### Memo on layer spacing, mean nearest-neighbour distance and minimum direct gap of sheets that contain bismuth

The table below lists the layer spacing, mean nearest-neighbour distance and minimum direct gap of 13 sheets that contain bismuth, which I calculated with PBE+D3(BJ) in the unnamed plane-wave code.

```
crystal                          form  layer spacing (Å)  mean nearest-neighbour distance (Å)  minimum direct gap (eV)
BiSbN2F2                     2 layers             5.8962                                2.096                    2.012
LiBiBr2Cl2                   3 layers             4.9785                                2.675                    2.911
LaBiI2O2                     3 layers             9.0693                                2.724                    1.312
BiSbSe3       turned 180°, Se over Se            10.4932                                2.859                    0.674
Bi4Te3S3                     2 layers             9.7565                                2.870                    0.617
Bi2Sb2Te3Se3                 3 layers             9.7965                                2.920                    0.279
Bi3SbTe3Se3                  2 layers             9.8205                                2.925                    0.490
Bi3Sb3Te5Se4                 2 layers             9.9006                                2.958                    0.475
BiSb3Te4Se2                  3 layers             9.8595                                2.985                    0.296
Bi3SbTe5Se                   2 layers            10.0974                                3.001                    0.506
BiSb5Te9                     2 layers            10.0750                                3.027                    0.451
InBi4SbTe9                   2 layers            10.0874                                3.038                    0.544
BiSbTe3                      3 layers            10.0978                                3.058                    0.355
```

I find the largest mean nearest-neighbour distance for BiSbTe3, 3.058 Å, and the smallest mean nearest-neighbour distance for BiSbN2F2, 2.096 Å. I see a tendency for the layer spacing to follow the mean nearest-neighbour distance: where the mean nearest-neighbour distance is larger, the layer spacing is mostly larger too. An example against the trend: BiSb3Te4Se2 has a larger mean nearest-neighbour distance than BiSbSe3, 2.985 Å compared with 2.859 Å, and still a smaller layer spacing, 9.8595 Å compared with 10.4932 Å.